### Band gaps of crystals that contain gallium

For 10 crystals that contain gallium, the table gives the band gaps, as calculated with optB86b-vdW in VASP 6.6.1. Structural relaxation was done separately, with PBEsol. Mean atomic mass: taken from the formula, not from the calculations.

\begin{tabular}{lrr}
\hline
crystal & band gap (eV) & mean atomic mass (u) \\
\hline
GaTlTeSe (P4mm) & 0.000 & 120 \\
Ga2In2TeSe3 (Fmm2) & 0.000 & 92 \\
GaBSb2 (R3m) & 0.000 & 81 \\
ZnGa2Se4 (I-4) & 1.439 & 74 \\
GaCuTeS (Aem2) & 0.000 & 73 \\
AlGa3In2P6 (Cm) & 1.232 & 54 \\
Ga3PN2 (P3m1) & 0.000 & 45 \\
GaN (wurtzite) & 1.939 & 42 \\
ScGaN2 (R-3m) & 1.446 & 36 \\
ScGaO3 (R-3) & 4.361 & 33 \\
\hline
\end{tabular}

The 3 crystals that contain tellurium have a mean band gap of 0.000 eV, the others one of 1.488 eV. The band gap tends to be smaller where the mean atomic mass is higher. Counterexample: ZnGa2Se4 and Ga3PN2. Mean atomic mass: 74 u and 45 u. Band gap: 1.439 eV and 0.000 eV. So ZnGa2Se4 has the higher mean atomic mass and yet the larger band gap.